Results for crystals of space group Pmn2_1 that contain sulfur: density, bulk modulus and lattice parameter a

The values in the table come from PBE+D3(BJ) calculations in the unnamed code and give the density, bulk modulus and lattice parameter a of 6 crystals of space group Pmn2_1 that contain sulfur.

| crystal | density (g/cm³) | bulk modulus (GPa) | a (Å) |
|---|---|---|---|
| Mo2TeS3 | 6.0 | 57.1 | 3.2349 |
| W2TeS3 | 8.5 | 59.2 | 3.2391 |
| WMoSe3S | 7.9 | 57.9 | 3.2454 |
| Nb2TeS3 | 5.5 | 47.0 | 3.2808 |
| NbIr2BiS8 | 6.6 | 46.6 | 3.5685 |
| BiSbS2I2 | 6.1 | 22.1 | 4.1008 |

The bulk modulus and the lattice parameter a largely run against each other: a higher bulk modulus usually comes with a smaller lattice parameter a. The tendency does not hold for W2TeS3 and Mo2TeS3. With 59.2 GPa against 57.1 GPa, W2TeS3 has the higher bulk modulus, yet its lattice parameter a is larger: 3.2391 Å against 3.2349 Å. W2TeS3 has the highest bulk modulus in the table, 59.2 GPa, and BiSbS2I2 has the lowest, 22.1 GPa. Not every crystal here is known to exist outside of calculations, and this kind of calculation cannot settle whether it can be made.